Calculated transverse speed of sound, elastic constant C33 and minimum optical phonon frequency of crystals that contain lead

Consider the following 9 crystals that contain lead. Their transverse speed of sound, elastic constant C33 and minimum optical phonon frequency were calculated using MACE 0.3.16 at the MACE-MPA-0 level, and the results are given in the table. The mean atomic mass column is obtained from the formula alone, not from the computed results.

```
crystal	transverse speed of sound (km/s)	C33 (GPa)	min. optical phonon at Γ (cm⁻¹)	mean atomic mass (u)
SiSn2Pb (R3m)	1.369	61.65	29.62	118.18
CdPb2Se3 (P-3m1)	1.543	70.87	41.75	127.29
Mn2AlGaPb2 (P4mm)	1.556	45.31	50.29	103.50
Sn3PbS4 (R-3m)	1.976	69.80	-32.71	86.45
CaPbSe2 (R-3m)	2.099	71.14	51.16	101.31
PbGeO3 (R32)	2.113	191.33	-36.42	65.57
Cu4PbP10 (R3m)	2.402	148.96	34.83	51.41
Fe2Co4SiPb (R-3m)	2.601	208.99	107.87	72.84
Ba2Hf3PbO9 (P4/mmm)	3.248	306.58	-74.26	77.42
```

As a general tendency, where the transverse speed of sound is higher, the elastic constant C33 is higher too. Compare Mn2AlGaPb2 with SiSn2Pb: Mn2AlGaPb2 has the higher transverse speed of sound, 1.556 km/s as against 1.369 km/s, and yet its elastic constant C33 (45.31 GPa) is lower than that of SiSn2Pb (61.65 GPa). If any of the tabulated phonon frequencies is negative, we conclude that the structure is not stable in this form, since a negative value here represents an imaginary frequency.